Calculated values (PBEsol+SOC, the unnamed code) of the mean nearest-neighbour distance and density are tabulated for 11 crystals that contain bismuth. Unlike the other columns, the mean atomic mass is fixed by the formula.

| crystal | structure | mean nearest-neighbour distance (Å) | mean atomic mass (u) | density (g/cm³) |
|---|---|---|---|---|
| TlBi | CsCl type | 3.396 | 206.7 | 11.385 |
| Au3Bi | Fm-3m | 2.957 | 200.0 | 16.680 |
| PbBi2Te4 | I-4m2 | 3.125 | 162.2 | 7.620 |
| GaBi | zinc blende | 2.755 | 139.4 | 7.185 |
| CsMgBi | P4/nmm | 3.282 | 122.1 | 5.399 |
| MgCuBi | half-Heusler | 2.748 | 98.9 | 7.714 |
| Mg3Bi2 | P-3m1 | 2.962 | 98.2 | 5.877 |
| KMgBi | P4/nmm | 3.208 | 90.8 | 4.546 |
| Na3Bi | Fm-3m | 3.301 | 69.5 | 4.165 |
| NbBiO4 | Cmmm | 2.036 | 61.0 | 7.211 |
| Li3Bi | Fm-3m | 2.882 | 57.4 | 5.178 |

Density: maximum for Au3Bi (16.680 g/cm³), minimum for Na3Bi (4.165 g/cm³). Where the density is higher, the mean atomic mass is mostly higher too. An exception is NbBiO4: its density is higher than that of CsMgBi (7.211 g/cm³ against 5.399 g/cm³), yet its mean atomic mass is lower (61.0 u against 122.1 u). CsMgBi is less dense than NbBiO4 even though its atoms are heavier. The reason is the larger volume per atom of CsMgBi, 37.5 Å³, compared with 14.0 Å³ for NbBiO4. Density is mean atomic mass over volume per atom. For PbBi2Te4 and MgCuBi, the densities nearly coincide at 7.620 g/cm³ and 7.714 g/cm³, whereas the mean atomic mass is 162.2 u for PbBi2Te4 and 98.9 u for MgCuBi.